We ran rVV10 calculations in Quantum ESPRESSO for 6 crystals of the CdI2 type. The table shows the resulting band gaps. Before these calculations, the structures were relaxed with a different method, PBE+D3(BJ). The mean atomic mass does not come from the calculations. You can get it from the formula alone.

```
crystal  mean atomic mass (u)  band gap (eV)
ZrSe2                   83.06            0.0
PtS2                    86.40            0.0
SnSe2                   92.22            0.2
HfSe2                  112.14            0.3
PbI2                   153.67            2.0
MgCl2                   31.74            5.4
```

Of the crystals listed, 3 contain selenium. Their band gap averages 0.2 eV, against 2.5 eV for the others. Plot band gap against mean atomic mass for these crystals. The points show no clear pattern.